The following table covers 11 point defects in crystals that contain gallium and gives their change in volume per atom and distance to the site's neighbours as calculated with SevenNet-l3i5 in SevenNet.

\begin{tabular}{lrrrr}
\hline
crystal & crystal structure & defect & change in volume (\%) & mean distance to neighbours (Å) \\
\hline
SrGaAg2 & R-3m & 25\% Ca & -2.014 & 3.508 \\
Ga4BiAs3 & Pmm2 & 16.7\% Si & -0.615 & 2.441 \\
Ga5InSb5P & Pmm2 & 10\% Si & -0.259 & 2.468 \\
GaAs & Pa-3 & Se-doped, cell of 32 atoms & 0.203 & 2.597 \\
GaAuO2 & P6\_3/mmc & 12.5\% Zn & 0.417 & 2.096 \\
GaCuO2 & Pna2\_1 & Ge-doped, cell of 32 atoms & 1.042 & 1.805 \\
Al4Ga2Sb5As & P3m1 & Pb-doped, cell of 48 atoms & 1.265 & 2.934 \\
AgGaS2 & I-42d & 25\% Cd & 1.569 & 2.595 \\
GaIn2N3 & P3m1 & 25\% Pb & 2.957 & 2.280 \\
GaPO4 & I-4 & Ge-doped, cell of 30 atoms & 3.128 & 1.762 \\
GaN & wurtzite & 25\% Cl & 22.223 & 2.870 \\
\hline
\end{tabular}

SrGaAg2 with 25% Ca has the largest distance to the site's neighbours in the table, at 3.508 Å, and Ge-doped GaPO4 the smallest, at 1.762 Å. Across the table, the change in volume per atom and the distance to the site's neighbours vary without a clear connection. The 3 crystals that contain oxygen have a mean distance to the site's neighbours of 1.888 Å, the others 2.712 Å.